## Fermi velocity and density of states near the Fermi level of crystals that contain cadmium

With PBEsol in FLEUR MaX-R8.1, the Fermi velocity and density of states near the Fermi level were calculated for 15 crystals that contain cadmium. The table collects the results. The geometries come from an earlier relaxation with PBE. The mean atomic mass is not a result of the calculations. It follows directly from the chemical formula.

| crystal | mean Fermi velocity (×10⁵ m/s) | DOS within 0.2 eV of the Fermi level (states/eV per atom) | mean atomic mass (u) |
|---|---|---|---|
| CdSnN2 (P3m1) | 1.81 | 0.18 | 64.78 |
| Hf2Cd (I4/mmm) | 3.34 | 0.68 | 156.46 |
| CdHgO2 (P4/mmm) | 3.55 | 0.17 | 86.25 |
| Cd2TeO (P3m1) | 3.66 | 0.25 | 92.10 |
| Cd2TeSe (P-6m2) | 3.84 | 0.16 | 107.85 |
| CdSiN2 (P-6m2) | 3.98 | 0.46 | 42.13 |
| ZnCdTe2 (R-3m) | 5.34 | 0.49 | 108.25 |
| CaCd (CsCl type) | 6.92 | 0.67 | 76.24 |
| YCd3 (Fm-3m) | 8.22 | 0.34 | 106.53 |
| CdAuSn2 (P-3m1) | 8.28 | 0.37 | 136.70 |
| AlCdNiCu (F-43m) | 8.32 | 0.40 | 65.41 |
| CdCu2Sn (P-6m2) | 9.38 | 0.47 | 89.55 |
| Zn3Cd (Pmm2) | 11.01 | 0.27 | 77.14 |
| CdAg2 (Immm) | 12.96 | 0.30 | 109.38 |
| CdAg (CsCl type) | 14.36 | 0.26 | 110.14 |

Knowing the mean atomic mass of a crystal here says little about its Fermi velocity. Of all entries, CdAg has the highest Fermi velocity (14.36 ×10⁵ m/s) and CdSnN2 the lowest (1.81 ×10⁵ m/s).

The 3 crystals that contain tellurium have a mean Fermi velocity of 4.28 ×10⁵ m/s. For the others, the mean is 7.68 ×10⁵ m/s. Similar mean atomic mass (64.78 u for CdSnN2, 65.41 u for AlCdNiCu) goes here with a clearly different Fermi velocity (1.81 ×10⁵ m/s and 8.32 ×10⁵ m/s).